**Calculated maximum zone-centre phonon frequency without LO shift, density and mean nearest-neighbour distance for crystals of space group P6/mmm**

This table covers maximum zone-centre phonon frequency without LO shift, density and mean nearest-neighbour distance for 10 crystals of space group P6/mmm. The numbers come from calculations. They were run in the unnamed plane-wave code with r2SCAN.

```
crystal  max. phonon at Γ, no LO shift (cm⁻¹)  density (g/cm³)  mean nearest-neighbour distance (Å)
LaZn2                                   165.8             6.55                                2.853
LaCd2                                   133.0             7.51                                3.107
InFe                                    278.1             7.62                                2.686
FeSb                                    221.6             7.78                                2.715
ThGa2                                   265.4             9.27                                2.713
ThCu2H2                                 996.2             9.78                                2.066
ThCd2                                   143.1             9.92                                3.083
ThNi2H2                                1028.5            10.33                                1.898
ThCu2                                   191.2            10.37                                2.701
LaHg2                                   115.7            11.25                                3.071
```

Compare the maximum zone-centre phonon frequency without LO shift with the mean nearest-neighbour distance. Crystals with a higher maximum zone-centre phonon frequency without LO shift mostly have a smaller mean nearest-neighbour distance. This is a tendency, not a rule. An exception is LaCd2 compared with LaHg2. Its maximum zone-centre phonon frequency without LO shift is higher: 133.0 cm⁻¹ versus 115.7 cm⁻¹. Its mean nearest-neighbour distance is larger: 3.107 Å versus 3.071 Å.

The top value of the maximum zone-centre phonon frequency without LO shift belongs to ThNi2H2: 1028.5 cm⁻¹. The bottom value belongs to LaHg2: 115.7 cm⁻¹. 5 of the crystals contain thorium. Their mean maximum zone-centre phonon frequency without LO shift is 524.9 cm⁻¹. For the others it is 182.8 cm⁻¹.